Using VASP at the PBE level, we calculated the longitudinal speed of sound and formation energy of 15 crystals that contain hafnium. The values are listed below.

\begin{tabular}{lrrr}
\hline
crystal & structure & longitudinal speed of sound (km/s) & formation energy (eV/atom) \\
\hline
HfSiC2 & P-4m2 & 5.58 & -0.02 \\
HfZn2 & cubic Laves & 4.25 & -0.20 \\
HfVSi2 & Pmmm & 5.26 & -0.31 \\
HfAl & P4/mmm & 4.63 & -0.35 \\
Hf2AlGa & Cmmm & 4.33 & -0.36 \\
HfAl3 & I4/mmm & 5.86 & -0.40 \\
HfTiSiGe & Pmma & 4.48 & -0.43 \\
Hf4CN & Cmmm & 5.01 & -0.97 \\
Hf3InN4 & Pm-3m & 5.56 & -1.11 \\
ZrHfGe2O8 & C222 & 6.44 & -2.47 \\
HfGeO4 & Pmmm & 6.62 & -2.49 \\
Ba2Hf2S3O3 & Fmmm & 5.42 & -2.52 \\
ZrHfGeO6 & P3m1 & 6.47 & -2.58 \\
ZrHfTiSiO8 & I-4m2 & 7.32 & -3.18 \\
Ba2SrHf3O9 & P4/mmm & 6.11 & -3.38 \\
\hline
\end{tabular}

The highest longitudinal speed of sound here is that of ZrHfTiSiO8, 7.32 km/s, and the lowest is found for HfZn2, 4.25 km/s. There is a general tendency for the longitudinal speed of sound to fall as the formation energy rises: a higher formation energy mostly goes with a lower longitudinal speed of sound. HfSiC2 and HfTiSiGe go against this tendency. The formation energy is higher for HfSiC2 (−0.02 eV/atom) than for HfTiSiGe (−0.43 eV/atom), whereas the longitudinal speed of sound of HfSiC2, 5.58 km/s, is higher than that of HfTiSiGe, 4.48 km/s. Averaged over the 3 crystals that contain zirconium, the longitudinal speed of sound is 6.74 km/s. The remaining crystals average 5.26 km/s.